Elastic constant C12, volume per atom and elastic constant C11 of crystals that contain sulfur

Calculations with PET-MAD-S 1.6+D3(BJ) in UPET 0.3.1 gave the elastic constant C12, volume per atom and elastic constant C11 of 9 crystals that contain sulfur shown in the table. Mean atomic mass is derived from the formula, not from the calculations.

```
crystal	C12 (GPa)	volume per atom (Å³)	C11 (GPa)	mean atomic mass (u)
Zn3Be2SeS4 (R3m)	56.1	17.8	134	42.1
ZnGeS3 (R3c)	95.3	18.0	132	46.8
MoSeS (P-3m1)	38.4	19.2	184	69.0
Zn4HgSe2S3 (R3m)	51.2	21.7	102	71.6
AlCuTeS (P-4)	56.5	22.2	90	62.5
TiSn2Se2S4 (P-3m1)	35.7	22.8	125	63.5
Ga2SeS (P6_3mc)	31.0	22.9	110	62.6
ZrSn3Se4S4 (P3m1)	36.2	24.4	117	74.3
NbAg3S4 (P-43m)	7.4	27.2	56	68.1
```

A larger volume per atom mostly goes with a lower elastic constant C12. One exception: volume per atom is 22.2 Å³ for AlCuTeS and 19.2 Å³ for MoSeS, while elastic constant C12 is 56.5 GPa for AlCuTeS and 38.4 GPa for MoSeS, so the elastic constant C12 of AlCuTeS is higher despite its larger volume per atom.